The table below lists 11 films with (0001) faces with their density of states near the Fermi level and work function, all calculated with r2SCAN in GPAW. The crystal structures were relaxed with PBE beforehand, and these calculations use those geometries.

```
crystal         crystal structure                    film  DOS within 0.2 eV of the Fermi level (states/eV per atom)  work function (eV)
La(0001)                        –  9 Å, La at the surface                                                        1.9                3.17
Al3In(0001)              P6_3/mmc                  12.8 Å                                                        0.4                4.04
Hf3Sb(0001)              P6_3/mmc                  10.3 Å                                                        0.7                4.12
Pt2Si3(0001)             P6_3/mmc                  18.1 Å                                                        0.3                4.35
Ag(0001)                        –  7 Å, Ag at the surface                                                        0.3                4.45
Ag2Au(0001)             CdI2 type                  14.5 Å                                                        0.3                4.56
TaWSi4(0001)                    –   9 Å, W at the surface                                                        0.5                4.57
Ru(0001)                      hcp                   4.3 Å                                                        1.4                5.03
AlCo2Si2(0001)              P-3m1                  18.5 Å                                                        0.3                5.05
Re(0001)                 P6_3/mmc                   6.7 Å                                                        1.0                5.12
Au(0001)                      hcp                  17.1 Å                                                        0.3                5.22
```

In this table the density of states near the Fermi level and the work function show no clear relation.